**Calculated ionisation energy, electron affinity and band gap across films that contain oxygen**

We computed ionisation energy, electron affinity and band gap with HSEsol in the unnamed plane-wave code for 8 films that contain oxygen, and the table gives the results. The geometries come from an earlier relaxation with PBE.

```
crystal	crystal structure	film	ionisation energy (eV)	electron affinity (eV)	band gap (eV)
TiSiO4(100)	Cmmm	15.7 Å	8.7	6.343	2.41
AgReO4(001)	I4_1/a	5.8 Å	8.7	4.758	3.94
TiO2(110)	C2/m	10.7 Å	8.4	4.152	4.26
TiWO5(100)	Pmn2_1	5.7 Å	8.2	5.105	3.09
TaVO5(100)	Pmn2_1	5.6 Å	7.5	4.538	2.98
HfTiO4(001)	P2/c	5.1 Å	7.2	2.599	4.58
MgZn2CdO4(010)	Amm2	8.0 Å	5.7	5.053	0.60
MgTiO3(0001)	R-3	14.0 Å	5.2	1.474	3.74
```

For most of these crystals, a larger electron affinity goes along with a smaller band gap. The tendency does not hold for TiO2(110) compared with MgTiO3(0001). Although the electron affinity of TiO2(110) is larger, at 4.152 eV against 1.474 eV, its band gap of 4.26 eV is larger than the 3.74 eV of MgTiO3(0001).